The following table gives calculated values of band gap and lattice parameter a for 8 crystals of space group R3m that contain phosphorus. The calculations were carried out in CP2K at the PBE+D4 level. It should be kept in mind that such calculations cannot tell whether each of these crystals can be made, and several are known only on paper.

```
crystal     band gap (eV)  a (Å)
Ga2AsP               0.90  3.934
AlGa4As3P2           0.82  3.948
Al3Ga4As6P           0.76  3.993
B4SbAsP2             0.40  3.364
AlGaSbP              0.33  4.085
In2AsP               0.00  4.255
In4SbAsP2            0.00  4.326
In5As4P              0.00  4.305
```

At the upper end of the lattice parameter a values stands In4SbAsP2 with 4.326 Å, and at the lower end stands B4SbAsP2 with 3.364 Å. As a rule, though not without exceptions, the crystals with a larger band gap are those with a smaller lattice parameter a. One pair that departs from this trend is AlGa4As3P2 and B4SbAsP2. Although the band gap of AlGa4As3P2 is larger (0.82 eV compared with 0.40 eV), its lattice parameter a of 3.948 Å is larger than the 3.364 Å found for B4SbAsP2.